Computed values of formation energy, mean nearest-neighbour distance and density for crystals that contain arsenic

The following table contains calculated formation energy, mean nearest-neighbour distance and density for 9 crystals that contain arsenic. The calculations used PBE as implemented in VASP. The mean atomic mass is not a result of the calculations. It follows from the chemical formula.

```json
[
  {"crystal": "MgSi2GeAs4", "structure": "I-4", "mean atomic mass (u)": 57, "formation energy (eV/atom)": -0.056, "mean nearest-neighbour distance (Å)": 2.462, "density (g/cm³)": 3.87},
  {"crystal": "LaAs", "structure": "P6_3/mmc", "mean atomic mass (u)": 107, "formation energy (eV/atom)": -1.345, "mean nearest-neighbour distance (Å)": 3.010, "density (g/cm³)": 4.91},
  {"crystal": "GaIn3As2P2", "structure": "Cm", "mean atomic mass (u)": 78, "formation energy (eV/atom)": -0.251, "mean nearest-neighbour distance (Å)": 2.522, "density (g/cm³)": 4.91},
  {"crystal": "Ga3InSbAs3", "structure": "Pmm2", "mean atomic mass (u)": 84, "formation energy (eV/atom)": -0.245, "mean nearest-neighbour distance (Å)": 2.547, "density (g/cm³)": 5.22},
  {"crystal": "In3AsPN", "structure": "Pm", "mean atomic mass (u)": 77, "formation energy (eV/atom)": 0.012, "mean nearest-neighbour distance (Å)": 2.381, "density (g/cm³)": 5.48},
  {"crystal": "BAs", "structure": "rock salt", "mean atomic mass (u)": 43, "formation energy (eV/atom)": 0.872, "mean nearest-neighbour distance (Å)": 2.309, "density (g/cm³)": 5.78},
  {"crystal": "AlIn4As4P", "structure": "I4mm", "mean atomic mass (u)": 82, "formation energy (eV/atom)": -0.056, "mean nearest-neighbour distance (Å)": 2.699, "density (g/cm³)": 5.95},
  {"crystal": "Ag3Bi2AsSe6", "structure": "P-3m1", "mean atomic mass (u)": 108, "formation energy (eV/atom)": -0.190, "mean nearest-neighbour distance (Å)": 2.866, "density (g/cm³)": 7.42},
  {"crystal": "Bi5As3", "structure": "R3m", "mean atomic mass (u)": 159, "formation energy (eV/atom)": 0.023, "mean nearest-neighbour distance (Å)": 2.874, "density (g/cm³)": 8.30}
]
```

The largest and smallest values of the mean nearest-neighbour distance are those of LaAs (3.010 Å) and BAs (2.309 Å). Crystals with a larger mean nearest-neighbour distance generally have a higher mean atomic mass as well. Although MgSi2GeAs4 has a larger mean nearest-neighbour distance than In3AsPN (2.462 Å and 2.381 Å), its mean atomic mass of 57 u is lower than the 77 u of In3AsPN. Ag3Bi2AsSe6 and Bi5As3 differ little in mean nearest-neighbour distance, 2.866 Å compared with 2.874 Å, but considerably in mean atomic mass, 108 u compared with 159 u.